Calculated density and lattice parameter a of crystals with the cubic Laves structure

The table lists the density and lattice parameter a of 10 crystals with the cubic Laves structure, calculated with SevenNet-0 in SevenNet.

```
crystal	density (g/cm³)	a (Å)
LuFe2	10.4	7.16
HfMo2	11.3	7.59
YPt2	13.9	7.71
ScCo2	6.7	6.87
YNi2	7.4	7.18
ErAl2	6.2	7.82
KBi2	6.8	9.61
TaV2	10.3	7.14
NaAu2	11.0	7.96
Co2W	13.7	6.64
```

- The density ranges from 6.2 g/cm³ for ErAl2 to 13.9 g/cm³ for YPt2.
- Sorting by lattice parameter a leaves the density without any clear pattern.
- The lattice parameter a hardly differs between YPt2 (7.71 Å) and ErAl2 (7.82 Å), while the density does (13.9 g/cm³ against 6.2 g/cm³).